## Table of density of states near the Fermi level, change in volume per atom and distance to the site's neighbours for point defects in crystals that contain tungsten

I ran PBEsol calculations in the unnamed code for 6 point defects in crystals that contain tungsten, and the table gives the density of states near the Fermi level, change in volume per atom and distance to the site's neighbours that came out of them.

```
crystal	crystal structure	defect	DOS within 0.4 eV of the Fermi level (states/eV per atom)	change in volume (%)	mean distance to neighbours (Å)
WP2	Cmc2_1	6.25% C	0.21	-2.346	1.88
WSi2	I4/mmm	Zn-doped, cell of 48 atoms	0.20	0.196	2.63
Ta2NbW5	P2/m	25% Hf	0.65	0.808	2.80
W	bcc	Bi-doped, cell of 32 atoms	0.50	1.327	2.82
WMoSi2Ge2	Amm2	Zr-doped, cell of 36 atoms	0.25	1.565	2.71
WMo	CsCl type	25% Pb	0.93	5.142	2.77
```

The largest change in volume per atom in the table belongs to WMo with 25% Pb, at 5.142 %, and the smallest to WP2 with 6.25% C, at −2.346 %. As a tendency, the change in volume per atom and the density of states near the Fermi level rise together in this table. The tendency does not hold for Zr-doped WMoSi2Ge2 and Ta2NbW5 with 25% Hf. The change in volume per atom of Zr-doped WMoSi2Ge2 is 1.565 % and that of Ta2NbW5 with 25% Hf is 0.808 %, but the density of states near the Fermi level of Zr-doped WMoSi2Ge2, 0.25 states/eV per atom, is lower than the 0.65 states/eV per atom of Ta2NbW5 with 25% Hf.